## Calculated mean nearest-neighbour distance and in-plane Young's modulus for single layers

The table lists mean nearest-neighbour distance and in-plane Young's modulus for 10 single layers. All values were calculated with PET-MAD-S 1.6 in UPET.

| crystal | mean nearest-neighbour distance (Å) | in-plane Young's modulus (N/m) |
|---|---|---|
| SiGe3C4 | 1.8201 | 149.46 |
| Ge | 2.3079 | 49.82 |
| NbSeS | 2.5199 | 56.76 |
| HgSnS2 | 2.5476 | 30.48 |
| ZnCdBr4 | 2.6611 | 29.90 |
| CdBr2 | 2.7904 | 26.02 |
| AgSbBr4 | 2.8203 | 14.40 |
| Sc2GeTe4 | 2.8533 | 90.68 |
| Sc2Te3 | 2.8862 | 71.21 |
| Bi2Te3 | 3.1048 | 41.76 |

For in-plane Young's modulus, the top value is 149.46 N/m, for SiGe3C4. The bottom value is 14.40 N/m, for AgSbBr4. In this table, mean nearest-neighbour distance and in-plane Young's modulus show no clear relation.